Maximum gap near the Fermi level and substitution energy of point defects in crystals that contain tungsten

The table lists maximum gap near the Fermi level and substitution energy for 15 point defects in crystals that contain tungsten. We compute every value with rVV10, running VASP.

| crystal | crystal structure | defect | max. gap near the Fermi level (eV) | substitution energy (eV) |
|---|---|---|---|---|
| WMoS4 | P-6m2 | I-doped, cell of 24 atoms | 0.58 | 2.33 |
| W2Mo2TeS7 | Cm | P-doped, cell of 24 atoms | 0.60 | 1.72 |
| W2SeS3 | P3m1 | P-doped, cell of 24 atoms | 0.72 | 1.65 |
| WMoO6 | Pm | V-doped, cell of 32 atoms | 1.05 | 1.49 |
| WMoTe4 | P-3m1 | Bi-doped, cell of 36 atoms | 0.63 | 1.32 |
| WMo3Te6Se2 | Imm2 | As-doped, cell of 24 atoms | 0.42 | 1.14 |
| WMo3S8 | P-6m2 | Se-doped, cell of 36 atoms | 0.77 | 0.68 |
| WS2 | P6_3/mmc | Lu-doped, cell of 24 atoms | 0.36 | 0.57 |
| WMo3Te8 | Pmm2 | I-doped, cell of 24 atoms | 0.52 | 0.53 |
| WMoTe3S | P3m1 | V-doped, cell of 24 atoms | 0.25 | 0.09 |
| WMoSe3S | Pmn2_1 | V-doped, cell of 24 atoms | 0.59 | 0.04 |
| W2TeSe3 | Imm2 | V-doped, cell of 24 atoms | 0.72 | -0.46 |
| W3MoTeSe7 | Cm | Ta-doped, cell of 24 atoms | 0.76 | -0.61 |
| W4Te3Se5 | Pm | Ta-doped, cell of 24 atoms | 0.73 | -0.78 |
| WMo3Te4Se4 | P3m1 | S-doped, cell of 36 atoms | 0.41 | -1.24 |

Knowing the maximum gap near the Fermi level of a crystal here tells us little about its substitution energy. For I-doped WMoS4 we find a maximum gap near the Fermi level of 0.58 eV and a substitution energy of 2.33 eV. For V-doped WMoSe3S the maximum gap near the Fermi level is about the same, 0.59 eV, but the substitution energy is clearly different, 0.04 eV. If we scan the maximum gap near the Fermi level column, V-doped WMoO6 comes out on top and V-doped WMoTe3S ends up at the bottom. The defect energies we give are for neutral defects, with atoms exchanged with the pure elements.